# Comparing crystals of space group P6_3/mmc by mean nearest-neighbour distance and density

For 14 crystals of space group P6_3/mmc we calculated the mean nearest-neighbour distance and density with PBE in the unnamed plane-wave code, and the results are in the table below. Unlike the other columns, the mean atomic mass needs no calculation beyond the formula.

| crystal | mean nearest-neighbour distance (Å) | mean atomic mass (u) | density (g/cm³) |
|---|---|---|---|
| Hf2PbC | 2.508 | 144 | 13.121 |
| Ta3AlC2 | 2.309 | 99 | 12.299 |
| Ga2InAu2 | 2.707 | 130 | 10.213 |
| HfBeSi | 2.356 | 72 | 8.427 |
| MoP | 2.458 | 63 | 7.247 |
| MgHfSi | 2.726 | 77 | 7.159 |
| TiFe2 | 2.500 | 53 | 6.931 |
| YAgO2 | 2.127 | 57 | 5.644 |
| Ba3SbN | 2.910 | 110 | 5.396 |
| Sn | 2.876 | 119 | 5.363 |
| Na2InPb | 3.215 | 92 | 4.847 |
| Al | 2.840 | 27 | 2.708 |
| Na2S | 2.848 | 26 | 2.075 |
| Mg3Al | 3.046 | 25 | 1.974 |

Of all crystals in the table, Na2InPb has the largest mean nearest-neighbour distance (3.215 Å) and YAgO2 the smallest mean nearest-neighbour distance (2.127 Å). On the whole, the density and the mean nearest-neighbour distance move in opposite directions: a higher density tends to come with a smaller mean nearest-neighbour distance. Hf2PbC and YAgO2 go the other way. Although the density of Hf2PbC (13.121 g/cm³) is higher than that of YAgO2 (5.644 g/cm³), the mean nearest-neighbour distance of Hf2PbC (2.508 Å) is larger than that of YAgO2 (2.127 Å). Ba3SbN and Al also go against the trend: the density of Ba3SbN is higher (5.396 g/cm³ against 2.708 g/cm³), yet its mean nearest-neighbour distance is larger (2.910 Å against 2.840 Å).